I calculated the minimum direct gap and effective electron mass for 7 crystals of space group P3m1 with PW91, using VASP, and list the results below. The geometries come from a prior relaxation with PBEsol.

```
crystal     minimum direct gap (eV)  electron mass (mₑ)
ScAlAsN                        1.68               0.896
Zn6Cd2SeS7                     1.40               0.162
Mg3Zn5O8                       1.38               0.243
Al3SbAs2                       0.75               0.107
ScAlIn4N6                      0.75               0.132
ZnCd3Se4                       0.68               0.071
Pb3TeSeS                       0.42               0.128
```

I find the largest value of effective electron mass for ScAlAsN, 0.896 mₑ, and the smallest for ZnCd3Se4, 0.071 mₑ. Where the minimum direct gap is larger, the effective electron mass tends to be larger too. Zn6Cd2SeS7 goes against this. Its minimum direct gap is larger than that of Mg3Zn5O8 (1.40 eV against 1.38 eV), yet its effective electron mass is smaller (0.162 mₑ against 0.243 mₑ).